Listed below are 12 crystals of space group I-4m2 with their lattice thermal conductivity at 300 K, linear thermal expansion coefficient at 300 K and elastic constant C44, as obtained from PBEsol calculations in VASP.

| crystal | lattice thermal conductivity at 300 K (W/(m K)) | linear thermal expansion at 300 K (×10⁻⁶/K) | C44 (GPa) |
|---|---|---|---|
| B3PN2 | 198.17 | 2.7 | 294.3 |
| ScAl2N3 | 90.47 | 3.2 | 77.3 |
| Al2GaN3 | 116.97 | 3.3 | 168.6 |
| AlGa2N3 | 113.16 | 3.6 | 159.5 |
| AlIn2P3 | 30.18 | 3.9 | 47.2 |
| Al2InSbAs2 | 19.81 | 4.5 | 40.2 |
| Al2GaAs3 | 35.68 | 4.6 | 52.1 |
| In3SbP2 | 12.24 | 4.8 | 33.8 |
| Al3As2N | 15.79 | 4.8 | 52.9 |
| MgCd2Te3 | 4.47 | 4.9 | 18.3 |
| GaIn2AsP2 | 18.50 | 5.0 | 44.1 |
| GaB2SbAs2 | 56.91 | 5.4 | 85.5 |

For most crystals in the table, a higher elastic constant C44 is accompanied by a higher lattice thermal conductivity at 300 K. An exception to this tendency is Al3As2N: its elastic constant C44 is higher than that of AlIn2P3 (52.9 GPa against 47.2 GPa), yet its lattice thermal conductivity at 300 K is lower (15.79 W/(m K) against 30.18 W/(m K)). Of all entries, B3PN2 has the highest elastic constant C44, at 294.3 GPa, and MgCd2Te3 the lowest, at 18.3 GPa. Averaged over the 5 crystals that contain nitrogen, the elastic constant C44 is 150.5 GPa. For the other crystals the average is 45.9 GPa.